# Calculated density, density of states near the Fermi level and formation energy of crystals of four elements

This table summarises the density, density of states near the Fermi level and formation energy of 11 crystals of four elements. The values are not measured but were calculated with PBE in SIESTA.

| crystal | structure | density (g/cm³) | DOS within 0.2 eV of the Fermi level (states/eV per atom) | formation energy (eV/atom) |
|---|---|---|---|---|
| Zn4GaAgOs2 | R-3m | 11.695 | 0.4 | 0.20 |
| NiCu4AgSn2 | R3m | 8.942 | 0.3 | 0.07 |
| AlSb2AsP2 | I-4m2 | 4.130 | 0.3 | 0.07 |
| CuAuSnBi | P3m1 | 10.564 | 0.4 | 0.03 |
| In3Cu2Au2Sn | Pmm2 | 10.069 | 0.3 | -0.05 |
| CaLa2HfZn4 | R-3m | 6.681 | 1.0 | -0.14 |
| NbMoSiC | P3m1 | 7.126 | 0.7 | -0.21 |
| AlSnAsSe | P4/mmm | 5.288 | 0.3 | -0.23 |
| Hf2TaVSi4 | Pmmm | 9.047 | 0.5 | -0.32 |
| NiPdPt2Ge4 | Pm | 10.793 | 0.3 | -0.38 |
| AlPtIrAs | Pmn2_1 | 12.452 | 0.3 | -0.50 |

In these data, knowledge of the density gives little indication of the formation energy. AlPtIrAs stands at the upper end of the range, with a density of 12.452 g/cm³, and AlSb2AsP2 at the lower end, with 4.130 g/cm³. For NiCu4AgSn2 and Hf2TaVSi4 the density is practically the same (8.942 g/cm³ and 9.047 g/cm³), whereas the formation energy is not (0.07 eV/atom and -0.32 eV/atom).